Here I collect 14 crystals that contain arsenic and give their Debye temperature, bulk modulus and lattice thermal conductivity at 300 K, each calculated with PET-MAD-S 1.6 using UPET. I should add that such calculations leave open whether each of these crystals can be made. Some of them exist only on paper.

| crystal | structure | elastic Debye temperature (K) | bulk modulus (GPa) | lattice thermal conductivity at 300 K (W/(m K)) |
|---|---|---|---|---|
| Al3AsP2 | I-4m2 | 475.5 | 74.81 | 56.5 |
| Al2SbAs | P3m1 | 317.2 | 58.39 | 36.5 |
| Ga4As3P | P-43m | 341.9 | 65.66 | 31.1 |
| Al4Sb3As | R3m | 295.4 | 54.37 | 30.7 |
| Al3InAs4 | P-43m | 329.7 | 63.97 | 28.2 |
| Al2GaSbAs2 | P3m1 | 319.9 | 59.78 | 26.4 |
| In5As3P2 | R3m | 246.5 | 59.30 | 25.3 |
| ZnSnAsP | I2_12_12_1 | 306.1 | 61.91 | 22.6 |
| In5As4P | Imm2 | 236.1 | 57.08 | 21.5 |
| AlIn5As2P4 | P3m1 | 280.4 | 58.76 | 13.7 |
| CuGeAsTe | R3m | 236.6 | 59.31 | 12.3 |
| In3Sb2As | Imm2 | 203.2 | 46.66 | 11.2 |
| Cu2AgAsSe4 | I-42m | 209.1 | 60.52 | 1.3 |
| K4ZnAs2 | R-3m | 194.6 | 17.49 | 1.1 |

A higher Debye temperature usually goes with a higher lattice thermal conductivity at 300 K here. Al3InAs4 and Al2SbAs go against this: with 329.7 K against 317.2 K, Al3InAs4 has the higher Debye temperature, while its lattice thermal conductivity at 300 K (28.2 W/(m K)) is lower than that of Al2SbAs (36.5 W/(m K)).

A further exception is Al2GaSbAs2. Its Debye temperature is higher than that of Al4Sb3As (319.9 K against 295.4 K), yet its lattice thermal conductivity at 300 K is lower (26.4 W/(m K) against 30.7 W/(m K)). The 6 crystals that contain aluminium have a mean lattice thermal conductivity at 300 K of 32.0 W/(m K), the others one of 15.8 W/(m K).